Here you will find 7 crystals that contain carbon together with their bulk modulus and elastic constant C33. Every value comes from a MACE-MPA-0 calculation run in MACE.

```
crystal    structure  bulk modulus (GPa)  C33 (GPa)
Ti3NbC4         R-3m              280.53      510.3
Co10B4TeC       I422              237.76      370.3
Hf2CrCN2      I4/mmm              249.93      457.5
HfV2CN2         P3m1              265.75      409.5
MgSiSeC          R3m               48.34      113.7
NbV2B2C        P-3m1              282.01      436.4
CdSiTeC         P3m1               50.78      113.2
```

On the whole, bulk modulus and elastic constant C33 rise together here: a higher bulk modulus usually comes with a higher elastic constant C33. The trend does not hold for HfV2CN2 and Hf2CrCN2. HfV2CN2 has a higher bulk modulus than Hf2CrCN2 (265.75 GPa and 249.93 GPa). Its elastic constant C33 of 409.5 GPa is still lower than the 457.5 GPa of Hf2CrCN2. The bulk modulus spans from 48.34 GPa for MgSiSeC up to 282.01 GPa for NbV2B2C.